Calculations with PBE+D3 in SIESTA provided the density, mean nearest-neighbour distance and band gap for the 10 crystals of three elements in the following table. Mean atomic masses were obtained from the formulas, not from the calculations.

| crystal | density (g/cm³) | mean nearest-neighbour distance (Å) | mean atomic mass (u) | band gap (eV) |
|---|---|---|---|---|
| LiH2N (P-42_1m) | 1.4 | 1.31 | 5.74 | 3.954 |
| LuInO3 (P6_3/mmc) | 7.9 | 2.16 | 67.56 | 1.685 |
| KLaO2 (R-3m) | 4.7 | 2.56 | 52.50 | 3.824 |
| In3As2P (P6_3mc) | 5.2 | 2.62 | 87.55 | 0.000 |
| ZnGa2Te4 (I-4) | 5.6 | 2.66 | 102.18 | 1.098 |
| Cd4TeSe3 (P-43m) | 5.7 | 2.67 | 101.77 | 0.615 |
| GaIn2Sb3 (Cm) | 5.5 | 2.76 | 110.77 | 0.000 |
| MgHg2Te3 (I-4m2) | 6.6 | 2.80 | 134.71 | 0.568 |
| CsCdCl3 (cubic perovskite) | 3.9 | 2.87 | 70.33 | 1.758 |
| CaMgGe (half-Heusler) | 3.0 | 2.92 | 45.67 | 0.881 |

Taking only the 3 crystals that contain indium, the mean band gap comes to 0.562 eV. The remaining crystals give 1.814 eV. Across the table, band gap and mean atomic mass tend to move in opposite directions: where the band gap is larger, the mean atomic mass is mostly lower. For CsCdCl3 and CaMgGe, the tendency is reversed. Although CsCdCl3 has the larger band gap (1.758 eV against 0.881 eV), its mean atomic mass of 70.33 u is higher than that of CaMgGe, 45.67 u.